Crystals of space group P3m1 that contain tellurium: Young's modulus, lattice parameter a and elastic constant C12

The table below lists the Young's modulus, lattice parameter a and elastic constant C12 of 11 crystals of space group P3m1 that contain tellurium. All values were calculated with PET-OMAD-S in UPET. These results do not show that every listed crystal can be made. Several may exist only on paper.

```
crystal       Young's modulus (GPa)  a (Å)  C12 (GPa)
Zn6Te2SeS3                     71.1   3.98         45
CaMgTe2                        13.6   4.75         22
ZnCd3Te4                       41.0   4.50         34
Cd2HgTe3                       32.7   4.60         32
Zn2Hg2TeS3                     47.1   4.02         44
MgZn2Te3                       47.3   4.36         30
Zn6Te3Se2S                     65.9   4.10         41
Zn2Cd4Te3Se3                   43.6   4.33         38
MgZn2CdTe4                     43.6   4.41         33
MgCd5Te3Se3                    36.1   4.44         35
Mg2CdHgTe4                     31.3   4.58         33
```

The largest lattice parameter a in the table belongs to CaMgTe2, at 4.75 Å. At the other end, Zn6Te2SeS3 has the smallest lattice parameter a, at 3.98 Å. As a rough rule in this set, the higher the Young's modulus, the smaller the lattice parameter a, with some pairs breaking the pattern. Compare ZnCd3Te4 with MgCd5Te3Se3. The Young's modulus is 41.0 GPa for ZnCd3Te4 and 36.1 GPa for MgCd5Te3Se3, so ZnCd3Te4 has the higher Young's modulus. Even so, its lattice parameter a is larger: 4.50 Å against 4.44 Å. Averaged over the 3 crystals that contain sulfur, the lattice parameter a is 4.03 Å, compared with 4.50 Å for the rest.